## Computed maximum zone-centre phonon frequency without LO shift, lattice parameter a and minimum direct gap for crystals of space group P-4m2

For 10 crystals of space group P-4m2, the maximum zone-centre phonon frequency without LO shift, lattice parameter a and minimum direct gap have been calculated with vdW-DF-cx, using SIESTA. The results are collected in the table below.

| crystal | max. phonon at Γ, no LO shift (cm⁻¹) | a (Å) | minimum direct gap (eV) |
|---|---|---|---|
| Si7Sn | 489.80 | 3.969 | 0.35 |
| Al3CuP2Te2 | 418.25 | 4.067 | 0.65 |
| ZrPCl | 333.89 | 4.459 | 0.66 |
| Si7Ge | 507.07 | 3.899 | 0.67 |
| Al2SbAs | 357.77 | 4.215 | 0.76 |
| HfSnC2 | 654.28 | 3.594 | 0.80 |
| ZrGeO4 | 702.31 | 3.469 | 0.80 |
| Cd2SeS | 255.17 | 4.255 | 0.83 |
| CuAgBr2 | 164.05 | 4.030 | 0.95 |
| Al3CuP2Se2 | 448.90 | 3.919 | 0.97 |

The minimum direct gap ranges from 0.35 eV for Si7Sn to 0.97 eV for Al3CuP2Se2. For these crystals, maximum zone-centre phonon frequency without LO shift and minimum direct gap appear to vary independently of each other. The 3 crystals that contain copper have a mean minimum direct gap of 0.86 eV, compared with 0.70 eV for the others.